The ionisation energy, electron affinity and minimum direct gap of 8 films with (010) faces follow, all computed in VASP 6.6.1 with PBEsol. A prior relaxation with r2SCAN supplies the structures used here.

| crystal | crystal structure | film | ionisation energy (eV) | electron affinity (eV) | minimum direct gap (eV) |
|---|---|---|---|---|---|
| Sc2InN3(010) | Immm | 9.2 Å | 4.10 | 3.0 | 1.307 |
| Pb5Se2S3(010) | Immm | 12.2 Å | 4.52 | 3.4 | 1.173 |
| Al2GaAs3(010) | Imm2 | 6.1 Å | 5.22 | 4.9 | 0.697 |
| Al6SbAs3P2(010) | Cm | 12.1 Å | 5.26 | 3.9 | 1.464 |
| AlBN2(010) | Pmc2_1 | 20.1 Å | 5.31 | 3.1 | 2.257 |
| B4PN3(010) | Cm | 6.8 Å | 5.69 | 4.6 | 1.703 |
| HfTiS4(010) | Pc | 18.6 Å | 6.00 | 5.4 | 0.784 |
| CaCl2(010) | Pnnm | 9.7 Å | 7.76 | 2.5 | 5.273 |

Sorting by minimum direct gap roughly reverses the order by electron affinity: the larger the minimum direct gap, the smaller the electron affinity, on the whole. Compare B4PN3(010) with Sc2InN3(010): the minimum direct gap of B4PN3(010) is larger at 1.703 eV (against 1.307 eV), but its electron affinity of 4.6 eV is larger than the 3.0 eV of Sc2InN3(010). The largest minimum direct gap belongs to CaCl2(010) (5.273 eV), the smallest to Al2GaAs3(010) (0.697 eV).